### Work function and mean nearest-neighbour distance for a set of films with (0001) faces that contain copper

Using Quantum ESPRESSO with PBEsol, work function and mean nearest-neighbour distance were computed for 10 films with (0001) faces that contain copper, and these values make up the table below.

```
crystal         crystal structure                     film  work function (eV)  mean nearest-neighbour distance (Å)
Co2Cu5(0001)                    –  14 Å, Co at the surface                 5.3                                 2.50
Cu9Au2Pt(0001)              P-3m1                    6.4 Å                 5.1                                 2.57
Cu(0001)                      hcp                   10.3 Å                 5.0                                 2.52
CuAu2(0001)                 P-3m1                    6.6 Å                 4.9                                 2.65
ZrCu2P2(0001)               P-3m1                   12.2 Å                 4.6                                 2.32
Cu2Ag(0001)                     –   7 Å, Cu at the surface                 4.6                                 2.66
InCu3O2(0001)                R-3m                    9.8 Å                 4.6                                 1.92
Cu3Sn(0001)              P6_3/mmc                    6.4 Å                 4.6                                 2.62
Al3Cu2(0001)                P-3m1                    5.0 Å                 4.3                                 2.49
Ti3Cu2(0001)                    –  12 Å, Cu at the surface                 3.7                                 2.63
```

If the crystals are sorted by mean nearest-neighbour distance, the work function column does not follow in any clear way. For CuAu2(0001) the mean nearest-neighbour distance is 2.65 Å, for Ti3Cu2(0001) it is 2.63 Å, nearly equal. Their work function, however, is 4.9 eV and 3.7 eV respectively. Reading down the column, Cu2Ag(0001) has the largest mean nearest-neighbour distance, 2.66 Å, and InCu3O2(0001) the smallest, 1.92 Å.